The table lists the maximum shift of a host atom, gap between filled and empty levels, outward shift of the neighbours and defect formation energy of 10 point defects in crystals that contain titanium, calculated with r2SCAN in the unnamed code.

\begin{tabular}{lrrrrrr}
\hline
crystal & crystal structure & defect & max. shift of a host atom (Å) & gap between filled and empty levels (eV) & mean outward shift of neighbours (Å) & defect formation energy (eV) \\
\hline
Ti3Ga & P6\_3/mmc & Ga vacancy, cell of 23 atoms & 0.052 & 0.00 & 0.02 & 2.81 \\
Ti2Pt2SiGe & R3m & Si vacancy, cell of 23 atoms & 0.081 & 0.00 & 0.07 & 4.19 \\
Zr2HfTiO8 & C222 & O vacancy (next to 1 Ti and 2 Zr), cell of 35 atoms & 0.101 & 0.74 & -0.02 & 6.21 \\
ZrHfTi2O8 & Cm & O vacancy (site 2 of 8), cell of 35 atoms & 0.134 & 0.43 & 0.01 & 5.97 \\
SrTiO3 & I4/mcm & Sr vacancy, cell of 39 atoms & 0.190 & 0.00 & 0.08 & 9.61 \\
TiO2 & C222\_1 & O vacancy (site 1 of 3), cell of 35 atoms & 0.220 & 0.99 & -0.16 & 6.24 \\
TiSi2C3 & I-4m2 & C-on-Si antisite, cell of 54 atoms & 0.261 & 1.05 & -0.22 & 4.45 \\
BaSrTi2O6 & R3m & O vacancy (5-fold site), cell of 29 atoms & 0.272 & 0.00 & 0.19 & 5.79 \\
Y2Ti2O7 & Fd-3m & Ti vacancy, cell of 43 atoms & 0.305 & 0.00 & 0.18 & 16.07 \\
PbTiO3 & P2\_1/m & O vacancy (2-fold site), cell of 29 atoms & 0.367 & 1.38 & 0.04 & 4.77 \\
\hline
\end{tabular}

At the top of the range of outward shift of the neighbours is the O vacancy in BaSrTi2O6 with 0.19 Å. At the bottom is the C-on-Si antisite in TiSi2C3 with -0.22 Å. On the whole, the gap between filled and empty levels is smaller where the outward shift of the neighbours is larger. Against this tendency, the O vacancy in PbTiO3 has a larger outward shift of the neighbours than the O vacancy in Zr2HfTiO8 (0.04 Å against -0.02 Å) and still a larger gap between filled and empty levels (1.38 eV against 0.74 eV). Each defect is neutral, and its energy is counted for atoms exchanged with the pure elements.